### Crystals of space group Pm: mean nearest-neighbour distance and density

For 9 crystals of space group Pm, the table gives the mean nearest-neighbour distance and density as PET-MAD-S 1.6 calculations in UPET 0.3.1 yield them. The mean atomic mass in the table follows from the formula and not from the calculations.

| crystal | mean nearest-neighbour distance (Å) | density (g/cm³) | mean atomic mass (u) |
|---|---|---|---|
| Mg3ZnSe2S2 | 2.4228 | 3.17 | 45.0 |
| Al12SbAs9P2 | 2.4381 | 3.55 | 49.2 |
| AlGa2As2P | 2.4063 | 4.37 | 57.9 |
| Zn4SeS3 | 2.3501 | 4.45 | 54.6 |
| Zn6TeSe3S2 | 2.4054 | 5.04 | 68.4 |
| Ga4As2PN | 2.1904 | 5.17 | 59.2 |
| AlIn5As5P | 2.5641 | 5.17 | 83.9 |
| Zn3Cd3Te4S2 | 2.5549 | 5.40 | 92.3 |
| Cd2Hg2TeSeS2 | 2.6144 | 6.44 | 112.1 |

The density ranges from 3.17 g/cm³ for Mg3ZnSe2S2 to 6.44 g/cm³ for Cd2Hg2TeSeS2. A higher mean atomic mass usually goes with a higher density, although the trend is not strict. Compare AlGa2As2P with Zn4SeS3: the mean atomic mass of AlGa2As2P, 57.9 u, exceeds that of Zn4SeS3, 54.6 u, yet the density of AlGa2As2P, 4.37 g/cm³, is lower than the 4.45 g/cm³ of Zn4SeS3. The 3 crystals that contain tellurium have a mean density of 5.63 g/cm³, the others one of 4.31 g/cm³.